Densities of states near the Fermi level for crystals of space group Cmmm: calculated values

The following table holds calculated values of the densities of states near the Fermi level for 8 crystals of space group Cmmm. The calculations were done with r2SCAN in VASP. Before these calculations, the structures were relaxed with PBEsol. No calculation was needed for the mean atomic mass, since it follows from the formula.

```
crystal     DOS within 0.2 eV of the Fermi level (states/eV per atom)  mean atomic mass (u)
ZrTiSi2                                                          0.50                 48.82
BaCu3O4                                                          0.39                 49.00
NbAsF                                                            0.54                 62.28
RuPbS4                                                           0.89                 72.75
VGaSe4                                                           0.56                 72.76
Al4NiAgIr2                                                       0.29                 82.37
Cd3PbS4                                                          0.05                 84.08
AgPt3                                                            0.81                173.28
```

The highest density of states near the Fermi level in the table is found for RuPbS4 (0.89 states/eV per atom), and the lowest for Cd3PbS4 (0.05 states/eV per atom). In this table, the mean atomic mass does not follow the density of states near the Fermi level in any clear way.